**Mean nearest-neighbour distance, Grüneisen parameter and entropy at 298 K in a set of crystals with the Heusler structure**

Below are mean nearest-neighbour distance, Grüneisen parameter and entropy at 298 K for 9 crystals with the Heusler structure. They come from calculations with PET-OMAD-S, carried out in UPET.

| crystal | mean nearest-neighbour distance (Å) | Grüneisen parameter at 300 K | entropy at 298 K (J/(K·mol of atoms)) |
|---|---|---|---|
| LiCo2Ge | 2.39 | 1.599 | 22.8 |
| AlGaNi2 | 2.48 | 2.318 | 31.0 |
| MgInNi2 | 2.64 | 1.984 | 32.9 |
| LiPd2Sn | 2.71 | 2.166 | 35.2 |
| HfZnCu2 | 2.64 | 2.037 | 38.0 |
| HfInCu2 | 2.74 | 2.077 | 39.1 |
| HfNi2Sn | 2.69 | 2.546 | 39.6 |
| HfInAg2 | 2.89 | 2.374 | 44.8 |
| HfInAu2 | 2.90 | 2.590 | 49.0 |

The mean nearest-neighbour distance is largest for HfInAu2, with 2.90 Å, and smallest for LiCo2Ge, with 2.39 Å. Crystals with a higher entropy at 298 K tend to have a larger mean nearest-neighbour distance as well, though not in every case.

Compare HfZnCu2 and LiPd2Sn: entropy at 298 K 38.0 J/(K·mol of atoms) and 35.2 J/(K·mol of atoms), mean nearest-neighbour distance 2.64 Å and 2.71 Å. Here the crystal with the higher entropy at 298 K has the smaller mean nearest-neighbour distance, against the trend. Down the group the mean nearest-neighbour distance increases step by step: HfInCu2 2.74 Å, HfInAg2 2.89 Å, HfInAu2 2.90 Å.